Below you'll find effective electron mass and effective hole mass for 15 crystals of three elements. These are calculated values (LAK, run in VASP 6.6.1). The crystal structures were relaxed beforehand with a different method, PBEsol.

```
crystal          structure  electron mass (mₑ)  hole mass (mₑ)
MgV2O6                C2/m                2.92           3.289
HfTiSe4                 Pc                0.85           1.050
ScAlO3    cubic perovskite                0.66           0.673
ScAuO2            P6_3/mmc                0.65           0.629
NbBiO4                Cmmm                0.64           0.381
Sc7GaN8              P-6m2                0.58           0.359
Li3ICl2             I4/mmm                0.50           0.665
Cs3I2Br             P4/mmm                0.50           1.099
Sc5Al2N7              C2/m                0.34           0.421
InTl2I3               Cmmm                0.28           0.401
Ge3SnO8               Immm                0.25           1.366
Ga3As2P             P6_3mc                0.19           0.222
In3AsP2                 Cm                0.09           0.228
In5As3P2              Imm2                0.07           0.152
In4As3P                R3m                0.06           0.131
```

Of all the crystals listed, MgV2O6 has the largest effective electron mass and In4As3P the smallest effective electron mass: 2.92 mₑ and 0.06 mₑ, respectively. Crystals with a larger effective hole mass mostly have a larger effective electron mass as well, though not in every case. It doesn't hold for Ge3SnO8 and NbBiO4. With 1.366 mₑ against 0.381 mₑ, Ge3SnO8 has the larger effective hole mass of the two, yet its effective electron mass (0.25 mₑ) is smaller than that of NbBiO4 (0.64 mₑ). A further case is Cs3I2Br versus ScAuO2: with 1.099 mₑ against 0.629 mₑ, Cs3I2Br has a larger effective hole mass, but with 0.50 mₑ against 0.65 mₑ, its effective electron mass is smaller. Split the table by whether the crystals contain oxygen: the 5 that do average 1.02 mₑ in effective electron mass, the others 0.35 mₑ.